Below are the estimated Vickers hardness and transverse speed of sound of 10 crystals that contain phosphorus. They were calculated with VASP, using r2SCAN+D3(BJ). The mean atomic mass was not a result of the calculations. It followed directly from the formula.

```
crystal          structure  mean atomic mass (u)  estimated Vickers hardness (GPa)  transverse speed of sound (km/s)
In3SbAsP              Imm2                    95                               4.2                               2.3
In3As2P               Imm2                    88                               4.7                               2.4
In2AsP               P-4m2                    84                               4.9                               2.5
InP            zinc blende                    73                               5.3                               2.7
Ga3SbAsP              Imm2                    73                               5.8                               2.7
Al4Ga2Sb3As2P           Pm                    66                               5.9                               3.0
Al3Sb2P               Imm2                    59                               5.7                               3.2
Ga3As2P               Imm2                    65                               7.9                               3.2
AlP                   Pa-3                    29                               8.9                               4.8
Al4PN3               P-43m                    23                              14.5                               5.6
```

Crystals with a higher transverse speed of sound mostly had a higher estimated Vickers hardness as well. Against this tendency, the estimated Vickers hardness of Al3Sb2P (5.7 GPa) was lower than that of Al4Ga2Sb3As2P (5.9 GPa), even though its transverse speed of sound was higher (3.2 km/s against 3.0 km/s). The 4 crystals that contain indium had a mean estimated Vickers hardness of 4.8 GPa, the others one of 8.1 GPa. The highest estimated Vickers hardness was found for Al4PN3, at 14.5 GPa. The lowest estimated Vickers hardness belonged to In3SbAsP, at 4.2 GPa.